Using MACE 0.3.16 and MACE-MPA-0, we determined the maximum zone-centre phonon frequency without LO shift and formation energy of 15 crystals of space group R3m. The table summarizes these results.

| crystal | max. phonon at Γ, no LO shift (cm⁻¹) | formation energy (eV/atom) |
|---|---|---|
| LiInTe2 | 374 | -0.60 |
| Al3Ga2Sb2As3 | 347 | -0.29 |
| VSi2B | 512 | 0.02 |
| Ti3Co7Mo3 | 291 | -0.21 |
| CdO | 432 | -1.14 |
| Sc2Ga2InN5 | 588 | -0.69 |
| Zr3Ti4N7 | 549 | -1.72 |
| GaIn3Au3Sb | 132 | -0.11 |
| ZrC | 519 | -0.31 |
| Si3SnO8 | 1196 | -2.50 |
| YScGa2N4 | 583 | -0.84 |
| Co2Cu4Pt | 235 | 0.07 |
| TaCo3CuW | 368 | 0.01 |
| CdHgTeSe | 141 | -0.38 |
| Al3Ga2As3P2 | 408 | -0.47 |

The maximum zone-centre phonon frequency without LO shift ranged from 132 cm⁻¹ for GaIn3Au3Sb to 1196 cm⁻¹ for Si3SnO8. The data showed a general tendency for the maximum zone-centre phonon frequency without LO shift to be lower where the formation energy was higher. The comparison of VSi2B with CdHgTeSe ran counter to this: a formation energy of 0.02 eV/atom against -0.38 eV/atom came with a maximum zone-centre phonon frequency without LO shift of 512 cm⁻¹ against 141 cm⁻¹, so the maximum zone-centre phonon frequency without LO shift of VSi2B was higher.

These results did not indicate whether all listed crystals are accessible in practice, and some of them have been described only on paper.